We calculate the density of states near the Fermi level, work function, net spin moment per atom and mean nearest-neighbour distance of 7 films with (11-20) faces with LDA in SIESTA and collect the values in the table below.

```
crystal          crystal structure                    film  DOS within 0.2 eV of the Fermi level (states/eV per atom)  work function (eV)  net moment per atom (μB)  mean nearest-neighbour distance (Å)
Ni3Cu2Ag(11-20)                  –  7 Å, Ag at the surface                                                       1.10                 4.4                     0.177                                2.390
NiCu(11-20)                      –  7 Å, Cu at the surface                                                       1.07                 4.5                     0.187                                2.355
Ni3Cu2Pt(11-20)                  –  7 Å, Pt at the surface                                                       1.34                 5.0                     0.309                                2.410
Ni3Cu2Ru(11-20)                  –  7 Å, Ru at the surface                                                       1.45                 4.5                     0.505                                2.409
NiPd(11-20)                   R-3m                   5.3 Å                                                       1.75                 4.9                     0.563                                2.434
CoCu(11-20)                WC type                   8.6 Å                                                       1.11                 4.6                     0.766                                2.341
CoNi(11-20)                WC type                   4.9 Å                                                       1.48                 4.5                     1.213                                2.347
```

Crystals with a larger net spin moment per atom mostly have a higher density of states near the Fermi level as well. CoCu(11-20) breaks the pattern relative to Ni3Cu2Ru(11-20). Its net spin moment per atom is larger (0.766 μB against 0.505 μB), and still its density of states near the Fermi level is lower (1.11 states/eV per atom against 1.45 states/eV per atom). CoNi(11-20) has the largest net spin moment per atom in the table, 1.213 μB, and Ni3Cu2Ag(11-20) the smallest, 0.177 μB.